The ionisation energy, band gap and electron affinity of 11 sheets that contain magnesium appear in the table that follows. They come from calculations with PBEsol, carried out in GPAW.

| crystal | ionisation energy (eV) | band gap (eV) | electron affinity (eV) |
|---|---|---|---|
| MgMnBr4 | 5.85 | 1.6 | 4.3 |
| MgGeBr5Cl | 7.13 | 1.7 | 5.4 |
| MgCdI3Cl | 6.16 | 2.1 | 4.0 |
| MgCdI4 | 6.28 | 2.3 | 4.0 |
| MgGeI4 | 5.80 | 2.4 | 3.4 |
| MgCdICl3 | 6.84 | 3.2 | 3.6 |
| MgH2O2 | 4.48 | 3.4 | 1.1 |
| MgCdBr4 | 7.14 | 3.4 | 3.7 |
| MgZnBr4 | 7.12 | 3.5 | 3.6 |
| Mg2Zn2Br7Cl | 7.17 | 3.7 | 3.5 |
| Mg2ZnCl6 | 7.87 | 4.9 | 3.0 |

As a general tendency, where the electron affinity is larger, the band gap is smaller. Compare MgCdBr4 with MgGeI4: MgCdBr4 has the larger electron affinity, 3.7 eV as against 3.4 eV, and yet its band gap (3.4 eV) is larger than that of MgGeI4 (2.4 eV). Splitting the table, the mean band gap is 4.0 eV for the 3 crystals that contain zinc and 2.5 eV for the remaining ones. Looking down the band gap column, the values run from 1.6 eV for MgMnBr4 up to 4.9 eV for Mg2ZnCl6.